## Table of formation energy, density of states near the Fermi level and c-axis product of resistivity and mean free path for crystals that contain tantalum

This table gives the formation energy, density of states near the Fermi level and c-axis product of resistivity and mean free path of 18 crystals that contain tantalum. The values come from r2SCAN calculations run in the unnamed plane-wave code.

```
crystal            formation energy (eV/atom)  DOS within 0.2 eV of the Fermi level (states/eV per atom)  c-axis product of resistivity and mean free path (×10⁻¹⁶ Ω m²)
Ta2CuW (P4/mmm)                        0.0382                                                      0.842                                                            8.30
Ta2PtRu (I4/mmm)                      -0.5167                                                      0.625                                                           13.73
TaSi2 (I4/mmm)                        -0.3732                                                      0.257                                                           15.79
TaNbMo (I4mm)                         -0.1308                                                      0.884                                                           10.36
HfTaC (P3m1)                          -0.7103                                                      0.842                                                            8.16
TaN (wurtzite)                        -0.9024                                                      0.172                                                           47.13
TaSiC2 (R-3m)                          0.0865                                                      0.244                                                            9.13
TaRu3Si2 (P4/mmm)                     -0.5851                                                      0.526                                                           36.15
TaNb3 (P4/mmm)                        -0.0013                                                      1.434                                                            4.26
Ta3Mo2 (I4/mmm)                       -0.1727                                                      0.882                                                            9.47
TaAl2Cu (P4/mmm)                      -0.2890                                                      0.243                                                           13.95
TaNbVC2 (R3m)                         -0.6354                                                      0.370                                                           11.00
TiTaNb2C2 (P3m1)                      -0.6654                                                      0.609                                                           13.40
TaAl2Ru (I-4m2)                       -0.3838                                                      0.413                                                            7.06
Zr2TaC3 (P-3m1)                       -0.9906                                                      0.233                                                           13.68
TiTa2Ru3 (P4/mmm)                     -0.5178                                                      0.859                                                            6.06
Ta3Nb2 (I4/mmm)                        0.0061                                                      1.425                                                            4.97
TiTa2Mo3 (P4/mmm)                     -0.1252                                                      1.104                                                            6.45
```

- Among these crystals, the c-axis product of resistivity and mean free path is largest for TaN (47.13 ×10⁻¹⁶ Ω m²). It is smallest for TaNb3 (4.26 ×10⁻¹⁶ Ω m²).
- In most cases, the crystal with the larger c-axis product of resistivity and mean free path has the lower density of states near the Fermi level. Some pairs break this pattern.
- Against the trend, the density of states near the Fermi level of Ta2PtRu is higher than that of TaSiC2, at 0.625 states/eV per atom against 0.244 states/eV per atom. This holds although the c-axis product of resistivity and mean free path of Ta2PtRu is larger, at 13.73 ×10⁻¹⁶ Ω m² against 9.13 ×10⁻¹⁶ Ω m².
- TaNbMo and TaAl2Ru form one more exception. With 10.36 ×10⁻¹⁶ Ω m², TaNbMo has a larger c-axis product of resistivity and mean free path than TaAl2Ru with 7.06 ×10⁻¹⁶ Ω m². Even so, TaNbMo has a higher density of states near the Fermi level, at 0.884 states/eV per atom against 0.413 states/eV per atom.